Table: formation energy, density and lattice parameter a for crystals of space group Pm

We ran r2SCAN+D3(BJ) calculations in GPAW on 6 crystals of space group Pm and collected their formation energy, density and lattice parameter a in the table below. We list the mean atomic mass for reference only, since it comes from the formula and not from the calculations.

| crystal | formation energy (eV/atom) | density (g/cm³) | a (Å) | mean atomic mass (u) |
|---|---|---|---|---|
| GaIn3Te4 | -0.435 | 5.62 | 7.35 | 115.57 |
| GaIn3Se4 | -0.660 | 5.41 | 6.84 | 91.26 |
| Ga2TeSe | -0.543 | 5.24 | 6.76 | 86.50 |
| GaIn3S4 | -0.768 | 4.52 | 6.58 | 67.80 |
| NbW3Se8 | -0.611 | 8.42 | 6.00 | 106.35 |
| Ti2Te3Se3 | -0.768 | 6.14 | 5.51 | 89.43 |

The largest lattice parameter a belongs to GaIn3Te4, with 7.35 Å, and the smallest lattice parameter a to Ti2Te3Se3, with 5.51 Å. On the whole, the lattice parameter a goes up as the formation energy goes up. Expect some exceptions. An exception to watch for is Ga2TeSe. Its formation energy of -0.543 eV/atom is above the -0.660 eV/atom of GaIn3Se4, and still its lattice parameter a (6.76 Å) is smaller than that of GaIn3Se4 (6.84 Å). For GaIn3S4 6.58 Å, GaIn3Se4 6.84 Å, GaIn3Te4 7.35 Å, where one element steps down its group, the lattice parameter a climbs steadily from one member to the next.